Calculated lattice parameter a and band gap for 6 crystals with the zinc-blende structure that contain nitrogen. Method r2SCAN+rVV10, program VASP. Note on mean atomic mass: derived from the formula only.

| crystal | a (Å) | mean atomic mass (u) | band gap (eV) |
|---|---|---|---|
| GaN | 4.4966 | 42 | 2.13 |
| TaN | 4.7328 | 97 | 0.00 |
| BN | 3.6106 | 12 | 4.94 |
| ScN | 4.8748 | 29 | 2.78 |
| InN | 4.9916 | 64 | 0.00 |
| YN | 5.2578 | 51 | 2.47 |

Where the band gap is larger, the mean atomic mass is mostly lower. YN and GaN go against the trend. Band gap: 2.47 eV and 2.13 eV. Mean atomic mass: 51 u and 42 u, so the mean atomic mass of YN is higher.